We report the density, maximum zone-centre phonon frequency without LO shift and minimum optical phonon frequency of 8 crystals that contain silicon. The values were obtained from r2SCAN calculations in GPAW 26.7.0. The column for mean atomic mass is derived from the formula, not from the calculations.

| crystal | structure | density (g/cm³) | mean atomic mass (u) | max. phonon at Γ, no LO shift (cm⁻¹) | min. optical phonon at Γ (cm⁻¹) |
|---|---|---|---|---|---|
| WSiC2 | P3m1 | 8.4 | 58.99 | 778 | 159.2 |
| Si5Ge | Pmma | 2.9 | 35.51 | 507 | 87.7 |
| Si3Ge | P2/m | 3.1 | 39.22 | 503 | 88.0 |
| Si3Sn | R-3m | 3.4 | 50.74 | 499 | 13.0 |
| ZnAg2SiS4 | I-4 | 4.4 | 54.68 | 494 | 37.5 |
| SiSn | Imm2 | 4.3 | 73.40 | 433 | 71.8 |
| SiGe2 | Imm2 | 4.4 | 57.78 | 412 | 93.3 |
| HfPtSi | half-Heusler | 11.9 | 133.89 | 260 | 181.9 |

In most cases, the crystals with the higher density also have the higher mean atomic mass. ZnAg2SiS4 and SiSn run against this tendency. ZnAg2SiS4 has the higher density of the two (4.4 g/cm³ against 4.3 g/cm³), yet its mean atomic mass is lower (54.68 u against 73.40 u).

Density follows directly from two quantities, the mean atomic mass and the volume per atom. Their ratio, with mass in u and volume in Å³, is multiplied by 1.6605 to give g/cm³. Of all crystals listed, HfPtSi has the highest density (11.9 g/cm³), while Si5Ge has the lowest density (2.9 g/cm³). The mean density is 3.5 g/cm³ among the 3 crystals that contain germanium and 6.5 g/cm³ among the others.